### Density and volume per atom across a set of crystals of space group Pmm2

For 12 crystals of space group Pmm2 the table gives density and volume per atom. The numbers were calculated with HSE06, run in the unnamed code. No calculation is needed for the mean atomic mass, since the formula fixes it.

```
crystal      density (g/cm³)  volume per atom (Å³)  mean atomic mass (u)
HfTi2VN4               8.169                  9.69                    48
ZrHfTi2N4              8.298                 10.54                    53
AlGa3As3P              4.581                 22.29                    61
HfTi2TaN4             10.405                 10.20                    64
Ga2In2AsP3             4.726                 23.58                    67
InCuSeS                5.191                 23.14                    72
TaMoC2                11.621                 10.75                    75
TaMoN2                12.319                 10.28                    76
NiIrSi2               10.297                 12.38                    77
AlGa3Bi3P              6.467                 28.70                   112
Hg4SeS3                7.580                 26.77                   122
Ga2In2Bi3As            6.824                 32.58                   134
```

Crystals with a larger volume per atom tend to have a higher mean atomic mass as well, though not in every case. Compare AlGa3As3P and TaMoN2. The volume per atom of AlGa3As3P is larger (22.29 Å³ against 10.28 Å³), but its mean atomic mass is lower (61 u against 76 u).